### Crystals that contain selenium, calculated minimum direct gaps

The table below gives the minimum direct gaps of 18 crystals that contain selenium, which I calculated with DD-RSH-CAM in VASP 6.6.1. I took the structures from an earlier relaxation at the r2SCAN level. I did not calculate the mean atomic mass. It follows from the chemical formula.

| crystal | structure | mean atomic mass (u) | minimum direct gap (eV) |
|---|---|---|---|
| Ca2SeS | P-4m2 | 48 | 5.01 |
| Mg2SeS | P-4m2 | 40 | 4.57 |
| SrCa2Se3 | P-3m1 | 67 | 4.40 |
| Sr2SeS | R-3m | 72 | 4.35 |
| Mg3ZnSe4 | P-43m | 57 | 3.94 |
| Ba2SeS | R-3m | 96 | 3.70 |
| Sr2TeSe | R-3m | 95 | 3.62 |
| InPSe2S2 | C2 | 61 | 3.59 |
| MgZn3SeS3 | P3m1 | 49 | 3.54 |
| GaPSe2S2 | C2 | 54 | 3.46 |
| LaLuSe3 | Pnma | 110 | 3.30 |
| LaYSe3 | Pnma | 93 | 3.23 |
| Cu2B2SeS3 | C2 | 40 | 2.93 |
| LaScSe3 | Pnma | 84 | 2.62 |
| AlGaCu2Se2S2 | C2 | 56 | 2.59 |
| Zn3HgSeS3 | P3m1 | 71 | 2.33 |
| Al2GeSe | I-42d | 51 | 2.05 |
| CdSe | wurtzite | 96 | 1.71 |

I see no clear relation between minimum direct gap and mean atomic mass in this table. Averaged over the 3 crystals that contain strontium, the minimum direct gap is 4.12 eV. For the rest it is 3.24 eV.